A table of films with (010) faces that contain chlorine with their ionisation energy and minimum direct gap

This table holds calculated ionisation energy and minimum direct gap for 6 films with (010) faces that contain chlorine. The method was PBEsol, run in VASP.

\begin{tabular}{lrrrr}
\hline
crystal & crystal structure & film & ionisation energy (eV) & minimum direct gap (eV) \\
\hline
Cu2BrCl(010) & Pmc2\_1 & 13.2 Å & 5.2 & 1.022 \\
AgBi2S3Cl(010) & P2\_1/m & 7.9 Å & 5.2 & 0.963 \\
Sr2Ca2H7Cl(010) & – & 14 Å, Cl at the surface & 5.4 & 3.279 \\
K2SeCl2O5(010) & – & 11 Å, Se at the surface & 5.9 & 2.341 \\
Li5BrCl4(010) & Immm & 10.3 Å & 6.2 & 4.939 \\
PbCl2(010) & Pnma & 6.7 Å & 7.2 & 2.699 \\
\hline
\end{tabular}

On the whole, a crystal with a higher ionisation energy also has a larger minimum direct gap. This is a tendency, not a law. K2SeCl2O5(010) is an exception. Its ionisation energy is higher than that of Sr2Ca2H7Cl(010) (5.9 eV against 5.4 eV). Yet its minimum direct gap is smaller: 2.341 eV against 3.279 eV.